Results for the formation energy, net spin moment per atom outside the frozen 4f shells and volume per atom of crystals of four elements

For 9 crystals of four elements, the formation energy, net spin moment per atom outside the frozen 4f shells and volume per atom were computed at the PBE level with VASP 6.6.1. The values are given in the table. Values of the mean atomic mass were taken from the formula of each crystal rather than from the calculations.

```
crystal,mean atomic mass (u),formation energy (eV/atom),"net moment per atom, without frozen 4f (μB)",volume per atom (Å³)
LaDy2Co13Si2 (P6/mmm),71.5,-0.224,0.834,14.05
ErMnCu4Sn (Pnma),85.0,-0.139,0.516,15.95
La2TbMn9Pb6 (P6/mmm),120.8,0.239,0.479,22.32
DyFe3BC2 (P6_3mc),52.1,-0.046,0.372,11.28
SmV2Al8Ga2 (Cmcm),46.7,-0.201,0.196,17.30
TbAl2Ga2Co (Cmcm),68.5,-0.473,0.000,17.17
Tm4Zr5Ni2P4 (P4/mbm),91.5,-0.927,0.000,19.17
Sm2TmFe2Si3 (Cmcm),83.2,-0.616,0.000,18.90
TbMn2OsB4 (Cmcm),62.8,-0.298,0.000,10.42
```

The highest formation energy in the table was found for La2TbMn9Pb6, at 0.239 eV/atom, and the lowest for Tm4Zr5Ni2P4, at −0.927 eV/atom. The formation energy tended to rise with the net spin moment per atom outside the frozen 4f shells. The tendency did not hold for LaDy2Co13Si2 compared with DyFe3BC2: with a larger net spin moment per atom outside the frozen 4f shells (0.834 μB against 0.372 μB), LaDy2Co13Si2 had a lower formation energy, −0.224 eV/atom against −0.046 eV/atom. Averaged over the 3 crystals that contain manganese, the formation energy was −0.066 eV/atom. The remaining crystals averaged −0.414 eV/atom.